Data set of Drude plasma energy and mean nearest-neighbour distance for crystals that contain technetium

The table below contains 7 crystals that contain technetium. For each of them it gives the Drude plasma energy and mean nearest-neighbour distance, which were calculated with PBE using VASP.

```
crystal             Drude plasma energy (eV)  mean nearest-neighbour distance (Å)
Co3Tc (Imm2)                            5.05                                2.489
NiTc (P4/nmm)                           6.86                                2.552
CoTc3 (Imm2)                            5.93                                2.612
CoTc (P4/mmm)                           7.04                                2.572
CoTc3 (Cu3Au type)                      7.51                                2.665
CoTc (C2/m)                             5.85                                2.531
Co3Tc (Cu3Au type)                      5.48                                2.522
```

Crystals with a higher Drude plasma energy mostly have a larger mean nearest-neighbour distance as well, though not in every case. Not every pair follows the trend. NiTc, whose Drude plasma energy is higher than that of CoTc3 (Imm2) (6.86 eV versus 5.93 eV), has a mean nearest-neighbour distance of 2.552 Å, which is smaller than the 2.612 Å found for CoTc3 (Imm2). Of all crystals in the table, CoTc3 (Cu3Au type) has the highest Drude plasma energy (7.51 eV) and Co3Tc (Imm2) the lowest (5.05 eV).